Ionisation energy, minimum direct gap and electron affinity of films with (001) faces

The table below lists the ionisation energy, minimum direct gap and electron affinity of 14 films with (001) faces, calculated with HSE06 in VASP. I should mention that the geometries were relaxed with LDA before these calculations were done.

| crystal | crystal structure | film | ionisation energy (eV) | minimum direct gap (eV) | electron affinity (eV) |
|---|---|---|---|---|---|
| PbS(001) | rock salt | 11.7 Å | 4.592 | 1.65 | 2.946 |
| Cd2Pb3S5(001) | – | 15 Å, Cd at the surface | 4.962 | 1.21 | 4.800 |
| RbKF2(001) | – | 11 Å, K at the surface | 7.628 | 6.81 | 0.836 |
| CdS(001) | rock salt | 16.2 Å | 5.582 | 2.48 | 4.402 |
| Ba2SnO4(001) | – | 13 Å, Ba at the surface | 4.761 | 3.78 | 1.069 |
| TiO2(001) | P4_2/mnm | 8.8 Å | 7.301 | 4.10 | 3.236 |
| BaSrSnO4(001) | – | 13 Å, Sr at the surface | 5.614 | 4.23 | 1.389 |
| Sn2Pb3S5(001) | – | 15 Å, Sn at the surface | 4.664 | 0.95 | 3.717 |
| MgO(001) | – | 8 Å, O at the surface | 6.297 | 4.96 | 1.338 |
| AgTcO4(001) | I4_1/a | 11.1 Å | 7.793 | 2.31 | 5.633 |
| RbAgF2(001) | – | 11 Å, Ag at the surface | 7.703 | 4.51 | 3.976 |
| RbF(001) | – | 11 Å, Rb at the surface | 7.172 | 6.47 | 0.813 |
| BaSnPbO4(001) | – | 13 Å, Pb at the surface | 5.918 | 3.99 | 2.379 |
| SiO2(001) | P4_12_12 | 8.6 Å | 9.152 | 5.49 | 3.709 |

The ionisation energy ranges from 4.592 eV for PbS(001) to 9.152 eV for SiO2(001). Crystals with a larger minimum direct gap mostly have a higher ionisation energy as well. BaSrSnO4(001) and AgTcO4(001) go against this. The minimum direct gap of BaSrSnO4(001) is larger (4.23 eV against 2.31 eV), but its ionisation energy is lower than that of AgTcO4(001) (5.614 eV against 7.793 eV). RbF(001) and RbAgF2(001) go against the tendency as well: RbF(001) has the larger minimum direct gap (6.47 eV against 4.51 eV), yet its ionisation energy of 7.172 eV is lower than the 7.703 eV of RbAgF2(001). On average, the ionisation energy is 4.950 eV for the 4 crystals that contain sulfur and 6.934 eV for the remaining ones.